# Calculated Young's modulus and elastic constant C12 across crystals of space group R3m

We compute the Young's modulus and elastic constant C12 of 18 crystals of space group R3m with PET-OMat-S, using UPET, and collect the results in the table.

| crystal | Young's modulus (GPa) | C12 (GPa) |
|---|---|---|
| Ga2CS | 130 | 52.2 |
| Li3Nb2Ir3B | 141 | 119.3 |
| HfTi4C2N3 | 403 | 146.1 |
| CoPdRu2Si8 | 104 | 125.8 |
| ScAlAs2 | 42 | 37.9 |
| Sr3VMnO8 | 82 | 47.7 |
| ZrTi4V2N7 | 372 | 167.8 |
| Al3Ga2As2P3 | 110 | 44.0 |
| Nb3V3Fe2 | 165 | 140.2 |
| MgZn4Te5 | 45 | 27.5 |
| Mn2NiAuSb2 | 78 | 69.1 |
| Ga5AsN4 | 162 | 70.3 |
| MnHgTe2 | 33 | 27.4 |
| CoNiPdIrSi8 | 107 | 123.0 |
| Y2Sc2GaN5 | 188 | 128.3 |
| GaB3SbN3 | 94 | 71.5 |
| Al2Ga3Sb2P3 | 85 | 34.0 |
| HgCdSe2 | 39 | 32.9 |

At 167.8 GPa, the elastic constant C12 of ZrTi4V2N7 exceeds that of every other crystal here, and at 27.4 GPa, the elastic constant C12 of MnHgTe2 falls below all the rest. Where the Young's modulus is higher, the elastic constant C12 is usually higher too. An exception is Ga5AsN4, whose Young's modulus of 162 GPa is higher than that of CoPdRu2Si8 (104 GPa), while its elastic constant C12, 70.3 GPa, is lower than that of CoPdRu2Si8, 125.8 GPa. The 3 crystals that contain aluminium have a mean elastic constant C12 of 38.6 GPa, the others one of 89.9 GPa.